## Crystals that contain carbon compared by mean nearest-neighbour distance and basal-plane phonon-limited resistivity at 300 K

This covers 13 crystals that contain carbon. The mean nearest-neighbour distance and basal-plane phonon-limited resistivity at 300 K in the table were all obtained from PBEsol calculations in the unnamed code.

| crystal | mean nearest-neighbour distance (Å) | basal-plane phonon-limited resistivity at 300 K (μΩ cm) |
|---|---|---|
| TiVCN (P3m1) | 2.0909 | 34 |
| Hf4CN2 (I4/mmm) | 2.2269 | 33 |
| NbW2CN2 (P3m1) | 2.1700 | 24 |
| WMoC (I-4m2) | 2.0680 | 20 |
| Ti2VCN2 (I4/mmm) | 2.0692 | 19 |
| Hf2TaNbC4 (P4/mmm) | 2.2427 | 19 |
| Ta2C (CdI2 type) | 2.1777 | 16 |
| TaNb4CN4 (P3m1) | 2.2082 | 16 |
| NbW2CN2 (P-6m2) | 2.1828 | 15 |
| HfTiC2 (R-3m) | 2.2109 | 15 |
| Zr2HfCN2 (P-3m1) | 2.2622 | 13 |
| Ta2AlC (R3m) | 2.3312 | 9 |
| Hf2InC (P6_3/mmc) | 2.4675 | 9 |

As a rule, a higher basal-plane phonon-limited resistivity at 300 K goes along with a smaller mean nearest-neighbour distance in this table, though it doesn't hold for every pair. It doesn't hold for Hf4CN2 and Ta2C. With 33 μΩ cm against 16 μΩ cm, Hf4CN2 has the higher basal-plane phonon-limited resistivity at 300 K of the two, yet its mean nearest-neighbour distance (2.2269 Å) is larger than that of Ta2C (2.1777 Å).